Here you find 15 crystals of four elements. For each of them, the bulk modulus and Young's modulus were calculated with MACE-MPA-0 in MACE, and the table shows the results.

```
crystal,bulk modulus (GPa),Young's modulus (GPa)
TiSiSn2O8 (Pm),197,262
ZrHfTi2N4 (Cccm),256,338
Fe6CoNiB8 (Pm),250,355
BaZr2PbO6 (Pmm2),137,168
LaTa2AlO8 (C2),91,134
SrCaBrCl3 (R3m),34,26
EuCd2SbAs (P3m1),45,47
Mg2ZnCdSe4 (Cm),46,46
Al3Ga2AsN6 (Cm),139,114
ZrHfTiN3 (C2/m),257,337
LaAlPt2Si (P4/nmm),106,74
AlGa2As2N (Imm2),76,95
TaSi8SnC10 (Pm),189,270
PtRuSiGe (Pmc2_1),162,174
CrMoCN (Cm),232,240
```

In most cases, the crystals whose bulk modulus is higher are also those whose Young's modulus is higher. ZrHfTiN3 and Fe6CoNiB8 go against this tendency. The bulk modulus is 257 GPa for ZrHfTiN3 and 250 GPa for Fe6CoNiB8, so it is higher for ZrHfTiN3, but the Young's modulus of ZrHfTiN3 is lower: 337 GPa compared with 355 GPa.

Averaged over the 3 crystals that contain titanium, the Young's modulus comes to 312 GPa. The other crystals average 145 GPa. Of all crystals in the table, Fe6CoNiB8 has the highest Young's modulus (355 GPa), and SrCaBrCl3 has the lowest Young's modulus (26 GPa).